Table of computed mean nearest-neighbour distance and in-plane Young's modulus for single layers

This table collects the calculated mean nearest-neighbour distance and in-plane Young's modulus of 6 single layers. MACE 0.3.16 serves for all calculations, which use MACE-MPA-0.

| crystal | mean nearest-neighbour distance (Å) | in-plane Young's modulus (N/m) |
|---|---|---|
| TiTe2 | 2.7826 | 45.4 |
| Cd2SeS | 2.7370 | 50.9 |
| ScSnSbS4 | 2.6948 | 68.5 |
| GeSnS4 | 2.4702 | 65.8 |
| PdSe2 | 2.4261 | 55.8 |
| PtO2 | 2.0640 | 115.6 |

- TiTe2 has the largest mean nearest-neighbour distance in the table (2.7826 Å), and PtO2 has the smallest mean nearest-neighbour distance (2.0640 Å).
- A higher in-plane Young's modulus mostly goes with a smaller mean nearest-neighbour distance in this set.
- Compared with PdSe2, ScSnSbS4 has a higher in-plane Young's modulus (68.5 N/m against 55.8 N/m), yet a larger mean nearest-neighbour distance (2.6948 Å against 2.4261 Å), contrary to the trend.